Here are calculated values for 11 crystals of space group R3m, covering elastic constant C33 and longitudinal speed of sound, obtained with PET-OMAD-S using UPET 0.3.1.

```
crystal    C33 (GPa)  longitudinal speed of sound (km/s)
TaMoN            465                                5.73
Ta5Nb3C8         430                                6.35
Hf2Ti2CN3        425                                6.87
NbVBC            412                                8.32
TaNbC2           322                                5.84
ScNbCS           257                                7.25
AlIn4As5         103                                4.13
AuSbTeSe          87                                3.44
Mg2SeS            80                                5.04
MgZnTe2           72                                3.62
CsGeBr3           20                                2.42
```

NbVBC has the highest longitudinal speed of sound in the table at 8.32 km/s, while CsGeBr3 has the lowest at 2.42 km/s. There is a general tendency for the longitudinal speed of sound to be higher where the elastic constant C33 is higher, with some exceptions. This does not hold for TaMoN and ScNbCS: the elastic constant C33 of TaMoN is higher (465 GPa compared with 257 GPa), but its longitudinal speed of sound is lower, 5.73 km/s against 7.25 km/s. For the 5 crystals that contain carbon, the mean longitudinal speed of sound is 6.93 km/s. The rest of the table averages 4.06 km/s.